# Table of crystals of four elements with computed volume per atom and density

Here we have 10 crystals of four elements. Their volume per atom and density were computed with r2SCAN+D3(BJ)-ATM, using the unnamed code.

| crystal | structure | volume per atom (Å³) | density (g/cm³) |
|---|---|---|---|
| LiTa2AgO6 | R3 | 11.45 | 8.3 |
| Mg2Zn3CdO6 | P31m | 12.34 | 5.1 |
| AlB5AsN5 | Cm | 12.47 | 2.5 |
| Ba2TaAlO6 | Fm-3m | 12.60 | 7.6 |
| Na3LiNb4O12 | C2 | 13.33 | 4.0 |
| K2TaBiO6 | Fm-3m | 13.41 | 7.0 |
| Ba4Zr3TiO12 | Im-3m | 14.24 | 6.2 |
| GaInSbAs | R3m | 28.31 | 5.6 |
| Ga3InTe2Se2 | P3m1 | 28.83 | 5.3 |
| GaIn3Sb3P | Pmm2 | 30.68 | 5.5 |

- For the density, the extremes are LiTa2AgO6 (8.3 g/cm³) and AlB5AsN5 (2.5 g/cm³).
- In this table, the volume per atom and the density show no clear relation to each other.
- The density of a crystal is its mean atomic mass divided by its volume per atom. Taking u and Å³ as units, we multiply by 1.6605 to express it in g/cm³.
- A mean density of 7.6 g/cm³ holds for the 3 crystals that contain tantalum, while the rest average 4.9 g/cm³.
- Compare Na3LiNb4O12 and K2TaBiO6: almost equal in volume per atom (13.33 Å³ against 13.41 Å³), but well apart in density (4.0 g/cm³ against 7.0 g/cm³).

These calculations say nothing about whether every crystal here can actually be made. Some are known only on paper.